Values of density and volume per atom for crystals that contain sulfur

Here 12 crystals that contain sulfur are listed with density and volume per atom. These values were calculated in SevenNet 0.13.0 with SevenNet-0. No calculation enters the mean atomic mass. It is fixed by the composition. Calculations of this kind do not show whether all of these crystals can be made. Some of them exist only on paper.

```
crystal,structure,density (g/cm³),mean atomic mass (u),volume per atom (Å³)
Mg2TeS,Cm,3.1,52.1,28.3
YTlS2,R-3m,5.5,89.4,26.7
Ca2CeWS6,P4/mmm,3.9,59.6,25.3
GaInBi2S6,P-6m2,5.2,79.5,25.2
MnCdS2,R3m,4.0,57.9,24.1
Ag3AsS3,C2/c,5.2,70.7,22.8
CoCu2SnS4,I-42m,4.6,54.1,19.7
MnS,rock salt,4.3,43.5,16.8
HfSO5,Pnma,4.3,41.5,16.0
Li2VFeS4,C2/m,3.5,31.1,15.0
BeS,wurtzite,2.4,20.5,14.5
CaCdS2O8,Amm2,3.7,28.7,13.0
```

In most pairs of crystals, the one with the larger volume per atom also has the higher mean atomic mass. One exception is Mg2TeS. Its volume per atom of 28.3 Å³ exceeds the 22.8 Å³ of Ag3AsS3. Its mean atomic mass, 52.1 u, is nevertheless lower than the 70.7 u of Ag3AsS3. The volume per atom ranges from 13.0 Å³ for CaCdS2O8 to 28.3 Å³ for Mg2TeS.